### Fermi velocity, volume per atom and density of states near the Fermi level for crystals that contain antimony

We calculated the Fermi velocity, volume per atom and density of states near the Fermi level of 10 crystals that contain antimony with WC, using SIESTA 5.4.2. The values are collected below.

| crystal | structure | mean Fermi velocity (×10⁵ m/s) | volume per atom (Å³) | DOS within 0.2 eV of the Fermi level (states/eV per atom) |
|---|---|---|---|---|
| MgNi2Sb | Heusler | 5.98 | 14.4 | 0.4 |
| LiPd2Sb | Heusler | 8.00 | 15.8 | 0.4 |
| BSbAsP | R3m | 12.86 | 18.6 | 0.2 |
| NiAuSnSb | P3m1 | 7.13 | 19.7 | 0.4 |
| GaAuPdSb | P3m1 | 8.34 | 19.9 | 0.3 |
| Al2SbP | P4/mmm | 5.98 | 20.2 | 0.5 |
| SnSbF | P-6m2 | 6.90 | 20.5 | 0.5 |
| InAuPdSb | P3m1 | 8.44 | 21.5 | 0.4 |
| AuPdSnSb | P3m1 | 8.74 | 21.8 | 0.4 |
| HgSbSe2 | R-3m | 7.34 | 25.3 | 0.5 |

Crystals with a higher density of states near the Fermi level mostly have a lower Fermi velocity. HgSbSe2 goes against this tendency. Its density of states near the Fermi level is higher than that of MgNi2Sb (0.5 states/eV per atom against 0.4 states/eV per atom), yet its Fermi velocity is higher (7.34 ×10⁵ m/s against 5.98 ×10⁵ m/s). The same happens for AuPdSnSb compared with GaAuPdSb. With 0.4 states/eV per atom against 0.3 states/eV per atom, AuPdSnSb has the higher density of states near the Fermi level of the two, while its Fermi velocity (8.74 ×10⁵ m/s) is higher than that of GaAuPdSb (8.34 ×10⁵ m/s). Some of these crystals exist only on paper, and calculations of this kind cannot tell whether they can be made.